Net spin moment per atom, surface energy and density of states near the Fermi level calculated for films with (110) faces

I calculated the net spin moment per atom, surface energy and density of states near the Fermi level of 16 films with (110) faces with PBEsol, using VASP 6.6.1, and collected the results in the following table.

\begin{tabular}{lrrrrr}
\hline
crystal & crystal structure & film & net moment per atom (μB) & surface energy (J/m²) & DOS within 0.2 eV of the Fermi level (states/eV per atom) \\
\hline
MnAlAu2(110) & Heusler & 6.7 Å & 1.03 & 1.22 & 0.450 \\
VAu4(110) & I4/m & 9.1 Å & 0.45 & 1.43 & 0.893 \\
Al2CoAg(110) & P4/mmm & 6.0 Å & 0.09 & 1.67 & 0.714 \\
MnAl2Cu(110) & P4/mmm & 7.9 Å & 0.62 & 1.74 & 0.587 \\
ZnFeNi2(110) & Pmmm & 8.1 Å & 0.89 & 1.96 & 0.729 \\
CrN(110) & rock salt & 4.3 Å & 1.01 & 2.27 & 0.850 \\
Co2Pd(110) & I4/mmm & 3.7 Å & 1.41 & 2.33 & 1.292 \\
Fe2CoRh(110) & Heusler & 6.1 Å & 2.15 & 2.36 & 0.779 \\
VFe(110) & CsCl type & 16.1 Å & 0.24 & 2.63 & 1.189 \\
FeCo2Ni(110) & P4/mmm & 3.5 Å & 1.82 & 2.70 & 1.354 \\
Co3Ni(110) & P4/mmm & 3.4 Å & 1.54 & 2.79 & 1.251 \\
Co2NiMo2(110) & I4/mmm & 3.7 Å & 0.72 & 2.79 & 1.239 \\
FePt2Mo(110) & P4/mmm & 5.7 Å & 0.75 & 2.80 & 0.972 \\
CoNi(110) & P4/mmm & 5.2 Å & 1.24 & 2.84 & 1.596 \\
Co(110) & fcc & 4.9 Å & 1.72 & 2.87 & 1.182 \\
Fe(110) & bcc & 9.9 Å & 2.30 & 2.88 & 1.164 \\
\hline
\end{tabular}

When the crystals were compared, those with a higher density of states near the Fermi level mostly also had a higher surface energy. Co2Pd(110) and FePt2Mo(110) went against this. With 1.292 states/eV per atom, Co2Pd(110) had a higher density of states near the Fermi level than FePt2Mo(110), which had 0.972 states/eV per atom. Even so, the surface energy of Co2Pd(110), 2.33 J/m², was lower than that of FePt2Mo(110), 2.80 J/m².

FeCo2Ni(110) and Fe(110) likewise went against the tendency. In our results FeCo2Ni(110) showed the higher density of states near the Fermi level (1.354 states/eV per atom versus 1.164 states/eV per atom) together with a lower surface energy (2.70 J/m² versus 2.88 J/m²). The 3 crystals that contain aluminium had a mean density of states near the Fermi level of 0.584 states/eV per atom, while the mean for the remaining crystals was 1.115 states/eV per atom.